The table lists the density and Fermi velocity of 20 crystals that contain titanium. The values were calculated with LDA in the unnamed plane-wave code.

| crystal | structure | density (g/cm³) | mean Fermi velocity (×10⁵ m/s) |
|---|---|---|---|
| TiW | Cmmm | 12.64 | 4.32 |
| TiTaRu2 | P2/m | 11.98 | 4.89 |
| Ti2CN | P4/mmm | 5.40 | 6.16 |
| TiCu | R-3m | 6.99 | 3.56 |
| HfTiSi2 | Cmmm | 7.72 | 4.29 |
| TiCu | WC type | 7.02 | 3.04 |
| CsTiSeO | Pmm2 | 4.62 | 2.14 |
| ZrTiSi2 | Cmmm | 5.24 | 4.12 |
| ZrTiC2 | P4/mmm | 6.05 | 4.83 |
| TiGe | R-3m | 6.52 | 3.81 |
| TiAl | R-3m | 3.93 | 3.06 |
| Ti2InAg | P4mm | 7.76 | 2.57 |
| Ti2SiGe | Pmmm | 5.65 | 3.98 |
| TiRh | CsCl type | 8.88 | 3.61 |
| TiAs | NiAs type | 6.13 | 2.74 |
| ScTiN2 | P4/mmm | 5.08 | 6.75 |
| MgTi | R-3m | 3.37 | 2.96 |
| TiH2 | fluorite | 4.05 | 1.95 |
| TiTaAl2 | P2/m | 7.29 | 3.02 |
| TiNbC2 | P4/mmm | 6.64 | 6.30 |

Of the crystals in the table, ScTiN2 has the highest Fermi velocity, at 6.75 ×10⁵ m/s. TiH2 has the lowest, at 1.95 ×10⁵ m/s. These crystals show no clear trend in the Fermi velocity with the density.